# Computed surface energy and mean nearest-neighbour distance for films with (110) faces that contain nitrogen

The table below lists the surface energy and mean nearest-neighbour distance of 10 films with (110) faces that contain nitrogen, all calculated with PET-OMat-S in UPET 0.3.1.

| crystal | crystal structure | film | surface energy (J/m²) | mean nearest-neighbour distance (Å) |
|---|---|---|---|---|
| Sc3AlInN5(110) | I4mm | 6.7 Å | 0.9 | 2.12 |
| NbN(110) | zinc blende | 13.5 Å | 0.3 | 2.03 |
| Ca2AuN(110) | Cmcm | 10.3 Å | 0.9 | 2.45 |
| ZrTiNbN3(110) | I4mm | 6.6 Å | 1.0 | 2.14 |
| ZrN(110) | rock salt | 11.3 Å | 2.3 | 2.22 |
| ZrHfCrN3(110) | I4mm | 6.7 Å | 1.1 | 2.15 |
| GdN(110) | rock salt | 8.7 Å | 1.8 | 2.35 |
| TiN(110) | rock salt | 5.9 Å | 2.7 | 2.01 |
| NaGe2N3(110) | Cmc2_1 | 10.1 Å | 1.1 | 1.91 |
| Sc4GaN5(110) | C2/m | 11.9 Å | 2.4 | 2.09 |

No clear pattern connects mean nearest-neighbour distance with surface energy across the table. The largest mean nearest-neighbour distance in the table belongs to Ca2AuN(110) (2.45 Å). The smallest mean nearest-neighbour distance belongs to NaGe2N3(110) (1.91 Å). The mean nearest-neighbour distance of NbN(110) is 2.03 Å, almost the same as the 2.01 Å of TiN(110). Their surface energy values are clearly apart, though, at 0.3 J/m² and 2.7 J/m².